On the bulk modulus and minimum optical phonon frequency of crystals that contain zinc

The table below lists the bulk modulus and minimum optical phonon frequency of 10 crystals that contain zinc. All values were calculated with WC using SIESTA 5.4.2.

| crystal | bulk modulus (GPa) | min. optical phonon at Γ (cm⁻¹) |
|---|---|---|
| K2ZnCdBi2 (P-6m2) | 22.34 | −41.5 |
| Zn3PbTe4 (P-43m) | 45.12 | 30.3 |
| Zn2HgTe2Se (P3m1) | 50.76 | 19.0 |
| ZnHgTeSe (P3m1) | 51.65 | 23.6 |
| ZnSiTe3 (R3c) | 62.06 | 47.1 |
| Zn3TeS2 (I-4m2) | 65.34 | 51.6 |
| ZnSnS2 (R-3m) | 79.25 | 48.2 |
| ZnPbS2 (R-3m) | 84.57 | 78.1 |
| MgZnO2 (Pmn2_1) | 109.63 | 94.3 |
| ZnCdO2 (P-4m2) | 126.86 | 85.8 |

In general, a higher minimum optical phonon frequency is accompanied by a higher bulk modulus, although the relation is not strict. The tendency does not hold for Zn3PbTe4 and Zn2HgTe2Se. Here Zn3PbTe4 has the higher minimum optical phonon frequency (30.3 cm⁻¹, against 19.0 cm⁻¹ for Zn2HgTe2Se), but its bulk modulus, 45.12 GPa, is lower than the 50.76 GPa found for Zn2HgTe2Se. Of all entries, the minimum optical phonon frequency of MgZnO2 is the highest, with 94.3 cm⁻¹. The minimum optical phonon frequency of K2ZnCdBi2 is the lowest, with −41.5 cm⁻¹.

A negative entry in the table of phonon frequencies is to be read as an imaginary frequency. Where one occurs, the structure is not stable in this form.